The table below gives the gap between filled and empty levels and maximum atomic spin moment of 8 point defects in crystals that contain oxygen, which I calculated with PBE in GPAW.

```
crystal   crystal structure                                      defect  gap between filled and empty levels (eV)  max. spin moment of an atom (μB)
NiCO3                  R-3c                Ni vacancy, cell of 29 atoms                                     0.000                             1.619
SnO2                      –                             14.3% In, sheet                                     0.000                             0.082
MgO                   Pm-3n                  Au-doped, cell of 24 atoms                                     0.362                             0.315
NbBO4              I4_1/amd                Nb vacancy, cell of 35 atoms                                     0.000                             0.382
Mg2As2O7               C2/m                                     7.14% P                                     0.225                             0.325
Mg3ZnO4                R-3m  Mg vacancy (site 2 of 2), cell of 31 atoms                                     0.000                             0.139
TiO2                     C2                                      25% Al                                     0.156                             0.273
Al4GeO8                C2/m                                    12.5% Zn                                     0.066                             0.140
```

For these crystals, maximum atomic spin moment and gap between filled and empty levels appear unrelated. Mean gap between filled and empty levels: 0.196 eV for the 3 crystals that contain magnesium, 0.044 eV for the rest.